Table of formation energy and volume per atom: crystals of space group Pc

This table holds calculated formation energy and volume per atom for 10 crystals of space group Pc. The method was PBEsol, and the program was VASP 6.6.1. The mean atomic mass column follows directly from each formula.

| crystal | formation energy (eV/atom) | volume per atom (Å³) | mean atomic mass (u) |
|---|---|---|---|
| ZnSe2C2 | 0.8151 | 15.199 | 49.5 |
| In4Sb2AsP | -0.0957 | 30.623 | 101.1 |
| AlGaIn4N6 | -0.2846 | 13.938 | 53.3 |
| Cd3HgSe4 | -0.4642 | 28.456 | 106.7 |
| Nb4SbAsN2 | -0.6636 | 15.246 | 74.5 |
| HfSnSe4 | -0.7187 | 23.049 | 102.2 |
| Nb4SbAsP2 | -0.7242 | 17.233 | 78.8 |
| HfVSe4 | -0.8310 | 21.468 | 90.9 |
| ZrHf2BCN | -1.2064 | 12.537 | 80.8 |
| SiGeO4 | -2.2781 | 15.328 | 27.5 |

Crystals with a larger volume per atom mostly have a higher mean atomic mass as well. SiGeO4 and ZrHf2BCN go against this tendency. The volume per atom of SiGeO4 is 15.328 Å³ and that of ZrHf2BCN is 12.537 Å³, but the mean atomic mass of SiGeO4, 27.5 u, is lower than that of ZrHf2BCN, 80.8 u. In4Sb2AsP has the largest volume per atom in the table, 30.623 Å³. The smallest belongs to ZrHf2BCN, with 12.537 Å³. Averaged over the 3 crystals that contain nitrogen, the volume per atom is 13.907 Å³, against 21.622 Å³ for the rest.